For 14 crystals of space group P4/mmm, the table gives the band gaps as calculated with GLLB-SC in GPAW. All structures here are relaxed beforehand with r2SCAN. The mean atomic mass does not come from the calculations. It follows from the formula.

| crystal | mean atomic mass (u) | band gap (eV) |
|---|---|---|
| Pb2TeSe | 155 | 0.63 |
| CsSnIBrCl | 99 | 0.73 |
| KHf2InO6 | 61 | 1.55 |
| BiCl2F | 75 | 2.81 |
| BaSn2PbO6 | 68 | 3.36 |
| BiClF2 | 71 | 3.37 |
| Ba2SrTi3O9 | 43 | 3.76 |
| BaSr2Ti3O9 | 40 | 3.82 |
| Ba2TiSnO6 | 54 | 3.85 |
| Mg2ScNbO6 | 28 | 3.96 |
| Ca2TiSnO6 | 34 | 4.04 |
| RbHf2GaO6 | 61 | 4.34 |
| Mg2SeS | 40 | 4.47 |
| BaZr2PbO6 | 62 | 6.03 |

On the whole, the crystals with the larger band gap have the lower mean atomic mass. Compare BaZr2PbO6 and BaSr2Ti3O9. The band gap of BaZr2PbO6 is larger, 6.03 eV against 3.82 eV, but its mean atomic mass is higher: 62 u against 40 u. Likewise, BiClF2 has a larger band gap than KHf2InO6 (3.37 eV against 1.55 eV), and still its mean atomic mass of 71 u is higher than the 61 u we compute for KHf2InO6.